The bulk modulus, transverse speed of sound, elastic constant C44 and density of crystals of three elements

Using the unnamed code with PBE, the bulk modulus, transverse speed of sound, elastic constant C44 and density were calculated for each of 6 crystals of three elements, and the table records the results. As is usual for PBE, the volumes were probably slightly too large and the densities slightly too low.

| crystal | structure | bulk modulus (GPa) | transverse speed of sound (km/s) | C44 (GPa) | density (g/cm³) |
|---|---|---|---|---|---|
| Zn2RhRu | Heusler | 176 | 2.468 | 111 | 10.06 |
| MgZnTe2 | P4/mmm | 49 | 1.937 | 18 | 5.62 |
| CsTe2O6 | R-3m | 100 | 3.477 | 62 | 5.45 |
| Si4Ge5Pb | I-4m2 | 62 | 2.924 | 48 | 4.75 |
| Cs5Ca2As3 | I4/mmm | 17 | 1.596 | 8 | 4.00 |
| Sc2AlN3 | R3 | 143 | 4.145 | 121 | 3.49 |

Of all entries, Sc2AlN3 had the highest elastic constant C44 (121 GPa) and Cs5Ca2As3 the lowest elastic constant C44 (8 GPa). The table showed a tendency for the elastic constant C44 to be higher in crystals whose bulk modulus was higher. Comparing Zn2RhRu with Sc2AlN3 gave a counterexample. The bulk modulus of Zn2RhRu, 176 GPa, was higher than that of Sc2AlN3, 143 GPa, whereas its elastic constant C44, 111 GPa, was lower than the 121 GPa found for Sc2AlN3.